The values of density, formation energy and volume per atom in this table are calculated, not measured. They come from PBEsol runs in the unnamed code for 6 crystals of space group I4_1/amd. The mean atomic mass is given for reference. It follows from the formula alone.

<table>
<tr><th>crystal</th><th>density (g/cm³)</th><th>formation energy (eV/atom)</th><th>volume per atom (Å³)</th><th>mean atomic mass (u)</th></tr>
<tr><td>HoAgTe2</td><td>7.90</td><td>-0.823</td><td>27.73</td><td>132.00</td></tr>
<tr><td>AuCl</td><td>7.80</td><td>-0.193</td><td>24.73</td><td>116.21</td></tr>
<tr><td>Si2Sn</td><td>3.97</td><td>0.140</td><td>24.40</td><td>58.29</td></tr>
<tr><td>HoAgSe2</td><td>7.77</td><td>-1.150</td><td>23.00</td><td>107.69</td></tr>
<tr><td>HoAgS2</td><td>6.83</td><td>-1.314</td><td>20.47</td><td>84.23</td></tr>
<tr><td>CaAg2O2</td><td>6.33</td><td>-1.156</td><td>15.09</td><td>57.56</td></tr>
</table>

HoAgTe2 has the largest volume per atom in the table, at 27.73 Å³. CaAg2O2 has the smallest, at 15.09 Å³. Where the volume per atom is larger, the mean atomic mass is mostly higher too. Si2Sn and HoAgSe2 do not fit the tendency. The volume per atom is 24.40 Å³ for Si2Sn and 23.00 Å³ for HoAgSe2. The mean atomic mass is 58.29 u for Si2Sn and 107.69 u for HoAgSe2, so the mean atomic mass of Si2Sn is lower. HoAgS2 20.47 Å³, HoAgSe2 23.00 Å³, HoAgTe2 27.73 Å³: one element is replaced by the one below it in the same group. The volume per atom goes up every time. AuCl and Si2Sn match closely in volume per atom (24.73 Å³, 24.40 Å³). Their mean atomic mass values of 116.21 u and 58.29 u do not.